Density of states near the Fermi level and work function computed for films that contain scandium

The density of states near the Fermi level and work function given below for 8 films that contain scandium come from calculations with PBEsol in GPAW.

```
crystal          crystal structure                     film  DOS within 0.2 eV of the Fermi level (states/eV per atom)  work function (eV)
ScN(001)                         –  11 Å, Sc at the surface                                                       0.02               3.594
ScBi(110)                rock salt                   14.7 Å                                                       0.31               4.121
ScTaB2(100)                 Pmn2_1                    6.3 Å                                                       0.41               3.678
Sc2TaN3(110)                     –  10 Å, Ta at the surface                                                       0.48               4.114
Sc2CdPd2Sb(110)                  –   9 Å, Cd at the surface                                                       0.54               3.969
ScTaAlGa(110)                    –   7 Å, Al at the surface                                                       0.95               4.109
Sc2V(11-20)                  P-6m2                    7.0 Å                                                       1.23               3.826
Sc3Pb(100)                  I4/mmm                    4.3 Å                                                       2.09               3.284
```

We see no clear connection between the work function and the density of states near the Fermi level among these crystals.